## Overview of the calculated volume per atom, Fermi velocity and density of states near the Fermi level of crystals that contain copper

Listed below are the volume per atom, Fermi velocity and density of states near the Fermi level of 8 crystals that contain copper, as calculated with PBEsol using VASP. The mean atomic mass depends only on the chemical formula and is therefore not a result of the calculations.

| crystal | structure | volume per atom (Å³) | mean Fermi velocity (×10⁵ m/s) | DOS within 0.2 eV of the Fermi level (states/eV per atom) | mean atomic mass (u) |
|---|---|---|---|---|---|
| GaCu2Ag | F-43m | 13.6 | 12.07 | 0.27 | 76.2 |
| CuAg | R-3m | 14.2 | 12.25 | 0.28 | 85.7 |
| Cu2Ru | Immm | 12.2 | 3.67 | 1.03 | 76.1 |
| InCu2Au | P4/mmm | 15.1 | 11.42 | 0.27 | 109.7 |
| MnCu2Sb | Heusler | 14.8 | 4.45 | 0.47 | 75.9 |
| CuAgPt2 | P4/mmm | 14.6 | 3.98 | 0.86 | 140.4 |
| CuAu | Amm2 | 15.1 | 11.64 | 0.25 | 130.3 |
| GdCu | CsCl type | 20.4 | 4.40 | 0.86 | 110.4 |

The densities of states near the Fermi level and Fermi velocities in the table are broadly anticorrelated: crystals with a higher density of states near the Fermi level mostly show a lower Fermi velocity. This trend is not followed by CuAg and CuAu. For CuAg, the density of states near the Fermi level is 0.28 states/eV per atom and the Fermi velocity is 12.25 ×10⁵ m/s, while for CuAu they are 0.25 states/eV per atom and 11.64 ×10⁵ m/s. Thus the density of states near the Fermi level of CuAg is higher, but its Fermi velocity is higher. Of the crystals listed, Cu2Ru has the highest density of states near the Fermi level (1.03 states/eV per atom) and CuAu the lowest density of states near the Fermi level (0.25 states/eV per atom).